# Point defects in crystals that contain molybdenum, with calculated outward shift of the neighbours, defect formation energy and maximum shift of a host atom

The following 19 point defects in crystals that contain molybdenum were calculated with PET-MAD-S 1.6 in UPET, and the table reports their outward shift of the neighbours, defect formation energy and maximum shift of a host atom.

```
crystal       crystal structure                                                             defect  mean outward shift of neighbours (Å)  defect formation energy (eV)  max. shift of a host atom (Å)
NbWMo                      P3m1                                 Nb-on-W antisite, cell of 27 atoms                                 0.029                           0.0                          0.037
RuMoN2                 P6_3/mmc                                        N vacancy, cell of 31 atoms                                -0.052                           0.2                          0.123
MoP                     WC type                                       Mo vacancy, cell of 35 atoms                                -0.051                           0.4                          0.058
AgMo3                      P2/m                                Mo-on-Ag antisite, cell of 24 atoms                                -0.027                           0.5                          0.109
W2MoSi6                    C222                                 W-on-Mo antisite, cell of 36 atoms                                 0.001                           0.5                          0.004
WMo2Si6                    C222          Si vacancy (next to 2 Mo, 5 Si and 3 W), cell of 35 atoms                                -0.046                           0.6                          0.161
MoS3                       Imma                   Mo-on-S antisite (3-fold site), cell of 32 atoms                                -0.159                           0.6                          0.802
MoSi3C4                    P3m1                          C vacancy (site 3 of 4), cell of 31 atoms                                -0.145                           0.7                          0.201
WMoN2                  P6_3/mmc                                        N vacancy, cell of 31 atoms                                -0.058                           1.5                          0.095
TaWMoSi6                     Cm  Ta-on-Si antisite (next to 3 Mo, 5 Si and 2 Ta), cell of 27 atoms                                 0.049                           1.7                          0.071
Al2Mo3C                  P4_132                                       Mo vacancy, cell of 23 atoms                                -0.035                           2.0                          0.170
Nb2Mo2Si5Ge3               Amm2                         Ge vacancy (site 3 of 3), cell of 35 atoms                                -0.026                           2.1                          0.128
W4MoC5                       Cm                          C vacancy (site 5 of 5), cell of 29 atoms                                 0.029                           2.1                          0.045
WMoC                   P2_12_12                                        W vacancy, cell of 23 atoms                                -0.060                           2.3                          0.133
MoSiGe                     I4mm                                Mo-on-Si antisite, cell of 27 atoms                                 0.026                           2.4                          0.048
WMo8                     I4/mmm                Mo vacancy (next to 6 Mo and 2 W), cell of 26 atoms                                -0.018                           2.8                          0.031
Re3MoTe4S4                  R3m                 Mo-on-Te antisite (next to 3 Re), cell of 24 atoms                                -0.014                           3.3                          0.053
W3MoSi8                    Cmmm                          W vacancy (site 2 of 2), cell of 35 atoms                                -0.025                           3.6                          0.048
TaMoSe4                       –                                Ta vacancy, sheet, cell of 35 atoms                                -0.257                           5.9                          0.486
```

Among the crystals listed, the Mo-on-S antisite in MoS3 has the largest maximum shift of a host atom, at 0.802 Å, while the W-on-Mo antisite in W2MoSi6 has the smallest, at 0.004 Å. A larger outward shift of the neighbours usually goes with a smaller maximum shift of a host atom in this table. A case that does not fit is the comparison of the Ta-on-Si antisite in TaWMoSi6 (outward shift of the neighbours 0.049 Å, maximum shift of a host atom 0.071 Å) with the Mo vacancy in WMo8 (outward shift of the neighbours -0.018 Å, maximum shift of a host atom 0.031 Å), where the larger outward shift of the neighbours is accompanied by a larger maximum shift of a host atom. A second departure is seen for the Mo vacancy in Al2Mo3C relative to the N vacancy in WMoN2: the outward shift of the neighbours of the Mo vacancy in Al2Mo3C is larger, -0.035 Å versus -0.058 Å, whereas its maximum shift of a host atom is larger, 0.170 Å versus 0.095 Å. Each defect is neutral, and its energy is stated for atoms exchanged with the pure elements.